**Films that contain strontium, calculated band gap, ionisation energy and electron affinity**

Below are band gap, ionisation energy and electron affinity of 11 films that contain strontium. All values were calculated with HSE06@PBE in GPAW. Before these runs, each structure was relaxed with r2SCAN.

| crystal | crystal structure | film | band gap (eV) | ionisation energy (eV) | electron affinity (eV) |
|---|---|---|---|---|---|
| SrGaSiH(11-20) | P3m1 | 4.2 Å | 1.10 | 4.1 | 2.96 |
| SrZn2N2(11-20) | P-3m1 | 3.6 Å | 1.39 | 3.9 | 2.51 |
| SrMgSe2(110) | P4/mmm | 11.8 Å | 2.01 | 5.1 | 3.08 |
| BaSrTe2(001) | – | 13 Å, Ba at the surface | 2.34 | 4.5 | 2.15 |
| SrCaTe2(110) | P4/mmm | 12.9 Å | 2.68 | 5.0 | 2.36 |
| SrS(110) | rock salt | 8.5 Å | 3.14 | 4.9 | 1.75 |
| Sr2SeS(110) | P4/mmm | 15.5 Å | 3.39 | 5.2 | 1.83 |
| Sr2MgWO6(100) | I4/m | 5.5 Å | 4.61 | 6.1 | 1.45 |
| SrZrO3(001) | Pnma | 8.6 Å | 5.24 | 7.0 | 1.73 |
| SrWO4(001) | I4_1/a | 5.9 Å | 6.34 | 8.3 | 1.92 |
| SrF2(110) | fluorite | 4.1 Å | 7.77 | 8.8 | 1.02 |

On the whole, band gap follows ionisation energy: the higher the ionisation energy, the larger the band gap, with exceptions. Compare SrMgSe2(110) and SrS(110). SrMgSe2(110) has a higher ionisation energy (5.1 eV vs 4.9 eV), but its band gap is smaller: 2.01 eV vs 3.14 eV.